In the table, calculated values of the density and volume per atom are given for 7 crystals of three elements. The calculations were performed with VASP 6.6.1 at the PBE level. The mean atomic mass is not a result of the calculations but follows directly from the chemical formula. Slightly too large volumes, and hence slightly too low densities, are usually obtained with PBE.

| crystal | density (g/cm³) | volume per atom (Å³) | mean atomic mass (u) |
|---|---|---|---|
| HoNbSe3 (P6mm) | 5.482 | 30.0 | 98.95 |
| ScBF6 (Pm-3m) | 1.825 | 19.3 | 21.22 |
| CaRu2O4 (P2/m) | 5.984 | 12.1 | 43.74 |
| MgWSe3 (cubic perovskite) | 6.634 | 22.3 | 89.01 |
| CsGaAg2 (R-3m) | 5.362 | 32.4 | 104.59 |
| GaHgS (P1) | 6.768 | 24.7 | 100.79 |
| FePb2O4 (P6/mmm) | 5.779 | 21.9 | 76.32 |

Among the crystals listed, the volume per atom is largest for CsGaAg2, at 32.4 Å³, and smallest for CaRu2O4, at 12.1 Å³. Crystals with a larger volume per atom tend to have a higher mean atomic mass as well. A departure from this tendency is seen for HoNbSe3 and GaHgS. Although the volume per atom of HoNbSe3 (30.0 Å³) is larger than that of GaHgS (24.7 Å³), its mean atomic mass is lower, at 98.95 u against 100.79 u.